**A table of crystals that contain titanium with their minimum direct gaps**

Calculations with PBE in ABINIT 10.8.3 give the minimum direct gaps for the 12 crystals that contain titanium in the table below. We did not relax the structures with the same method: that step had already been done with PBEsol. The mean atomic mass is not a result of the calculations. It follows directly from the formula of each crystal.

| crystal | structure | mean atomic mass (u) | minimum direct gap (eV) |
|---|---|---|---|
| BaTi2SnO6 | Fm-3m | 44.8 | 1.638 |
| Ti3Si3N8 | Pm | 24.3 | 1.919 |
| SrTiO3 | I4/mcm | 36.7 | 1.999 |
| Ti2SnPb3O9 | P4mm | 65.3 | 2.137 |
| Sr3HfTi2O9 | P4/mmm | 45.4 | 2.157 |
| Rb2TiCl6 | Fm-3m | 47.9 | 2.208 |
| Sc2Ti2O7 | Fd-3m | 27.1 | 2.336 |
| Ba2ZrTiO6 | P4/mmm | 51.0 | 2.397 |
| BaTiO3 | Amm2 | 46.6 | 2.538 |
| ZrTiO4 | Cm | 33.8 | 3.322 |
| ZrHf2TiO8 | P-42m | 52.0 | 3.460 |
| TiSiO4 | F-43m | 23.3 | 4.386 |

The minimum direct gap ranges from 1.638 eV for BaTi2SnO6 up to 4.386 eV for TiSiO4. For these crystals, the mean atomic mass does not rise or fall in any regular way with the minimum direct gap.

Ti2SnPb3O9 and Sr3HfTi2O9 have nearly the same minimum direct gap, 2.137 eV and 2.157 eV, but clearly different mean atomic masses: 65.3 u and 45.4 u. Averaged over the 3 crystals that contain zirconium, the minimum direct gap is 3.060 eV, compared with 2.369 eV for the remaining crystals.